Crystals of space group R3m: calculated elastic constant C13 and shear modulus

Listed below are 9 crystals of space group R3m together with their elastic constant C13 and shear modulus, as calculated with PET-OMat-S+D3(BJ) in UPET.

```json
[
  {"crystal": "LiAgCl2", "C13 (GPa)": 26, "shear modulus (GPa)": 4},
  {"crystal": "Mg2AsI", "C13 (GPa)": 8, "shear modulus (GPa)": 9},
  {"crystal": "Ga2TeS", "C13 (GPa)": 10, "shear modulus (GPa)": 16},
  {"crystal": "BiSb3S6", "C13 (GPa)": 22, "shear modulus (GPa)": 20},
  {"crystal": "BiSb3Se6", "C13 (GPa)": 28, "shear modulus (GPa)": 20},
  {"crystal": "LiYNCl", "C13 (GPa)": 21, "shear modulus (GPa)": 28},
  {"crystal": "Ti2InNi2P", "C13 (GPa)": 104, "shear modulus (GPa)": 66},
  {"crystal": "Ti2GaNi2P", "C13 (GPa)": 97, "shear modulus (GPa)": 82},
  {"crystal": "Ti2AlNi2P", "C13 (GPa)": 89, "shear modulus (GPa)": 86}
]
```

There is a general tendency for the elastic constant C13 to be higher where the shear modulus is higher. A counterexample is provided by Ga2TeS and LiAgCl2. With a shear modulus of 16 GPa, Ga2TeS lies above LiAgCl2 at 4 GPa, but its elastic constant C13, at 10 GPa, is lower than the 26 GPa found for LiAgCl2. In this set, no crystal exceeds Ti2InNi2P in elastic constant C13 (104 GPa), and none falls below Mg2AsI (8 GPa).